For 14 crystals of three elements we collect here the mean nearest-neighbour distance and density, obtained from calculations with SevenNet-l3i5+D3(BJ) in SevenNet. The mean atomic mass column needs no calculation, since it is fixed by the formula of each crystal.

```
crystal,structure,mean nearest-neighbour distance (Å),mean atomic mass (u),density (g/cm³)
BPO4,I-4,1.482,17.63,2.76
SiGeO4,F222,1.659,27.45,3.02
VOF,Pmmn,2.001,28.65,4.12
ZrSnS4,P-3m1,2.572,56.36,4.22
LiInSe2,Pna2_1,2.532,69.93,4.50
Zn2SeS,P-4m2,2.372,60.45,4.76
SrMnO3,C222_1,2.032,38.11,5.24
GaInSe2,Cm,2.509,85.62,5.25
ZnGeO3,R3c,1.910,37.20,6.32
ScBiO3,P3m1,2.223,60.39,7.53
MnBi2Te4,R-3m,2.963,140.47,7.82
BaPbO3,I4/mcm,2.307,78.51,8.08
W2Se3S,P3m1,2.497,106.11,9.15
Hf2N2O,P-1,2.058,80.20,10.71
```

The mean nearest-neighbour distance and the mean atomic mass broadly go together: where the mean nearest-neighbour distance is larger, the mean atomic mass is usually higher as well. The tendency breaks down for ZrSnS4 and Hf2N2O: ZrSnS4 has the larger mean nearest-neighbour distance of the two (2.572 Å against 2.058 Å), yet its mean atomic mass (56.36 u) is lower than that of Hf2N2O (80.20 u). In this set, no crystal exceeds MnBi2Te4 in mean nearest-neighbour distance (2.963 Å), and none falls below BPO4 (1.482 Å).